For 17 crystals that contain titanium, we collect here the density and mean nearest-neighbour distance as calculated with PBEsol using VASP.

| crystal | structure | density (g/cm³) | mean nearest-neighbour distance (Å) |
|---|---|---|---|
| TiSi2 | I4/mcm | 3.7 | 2.5977 |
| TiAl | P-6m2 | 3.8 | 2.7936 |
| CsTiBr3 | P6_3/mmc | 4.7 | 2.8413 |
| TiSi2GeO8 | Pm | 4.8 | 1.8234 |
| BaCaTi2O6 | Cmcm | 5.1 | 2.0888 |
| ZrTi2O6 | Immm | 5.4 | 2.0664 |
| Li2TiPbSe4 | Pmm2 | 5.6 | 2.6304 |
| SrTi2SnO6 | I-42m | 5.6 | 2.0828 |
| TiTaNb2O8 | Pmmm | 6.6 | 1.9976 |
| SrTi2PbO6 | I4mm | 6.7 | 2.0377 |
| Zr2Ti2NbN5 | Immm | 6.9 | 2.1690 |
| Ba2SrHf2TiO9 | Cmmm | 7.5 | 2.1600 |
| ZrTiCo2Sb2 | P-4m2 | 8.0 | 2.5582 |
| TiTaAlC | P6_3mc | 8.0 | 2.2987 |
| Hf2TiGeO8 | P-4m2 | 8.1 | 1.9588 |
| Ti2NiPtSi2 | P2_1/m | 8.2 | 2.4006 |
| TiCoPtRu | Pmmm | 12.7 | 2.6136 |

The largest mean nearest-neighbour distance in the table belongs to CsTiBr3 (2.8413 Å), and the smallest to TiSi2GeO8 (1.8234 Å). For these crystals, the density and the mean nearest-neighbour distance appear to vary independently of each other. Compare ZrTiCo2Sb2 (density 8.0 g/cm³, mean nearest-neighbour distance 2.5582 Å) with Hf2TiGeO8 (density 8.1 g/cm³, mean nearest-neighbour distance 1.9588 Å): nearly equal in density, yet clearly apart in mean nearest-neighbour distance.